Calculated volume per atom and formation energy of crystals of space group Pmm2 that contain silicon

The following table contains volume per atom and formation energy for 11 crystals of space group Pmm2 that contain silicon. The values were calculated with SIESTA 5.4.2 at the PBEsol level.

```
crystal	volume per atom (Å³)	formation energy (eV/atom)
Ti2TaVSi4	14.23	-0.4722
TaW3Si3Ge	15.04	0.0343
HfNbW2Si4	15.56	-0.2791
TaNbSi2	15.67	-0.3932
ZrMoSi2	16.12	-0.4179
Sr2Cu2SiGe	22.40	-0.3933
SiSnPbC	22.96	0.8952
Si4Ge3Sn	23.06	0.0556
Sr2Ag2SiGe	23.61	-0.4514
Sr2Au2SiGe	24.22	-0.6986
SiGeSn2	28.10	0.1102
```

The volume per atom and the formation energy do not appear to be related in any clear way here. Averaged over the 3 crystals that contain tantalum, the volume per atom is 14.98 Å³. For the other crystals the average is 22.00 Å³. Such calculations give no indication of whether every one of these crystals can be made, and some of them exist only on paper.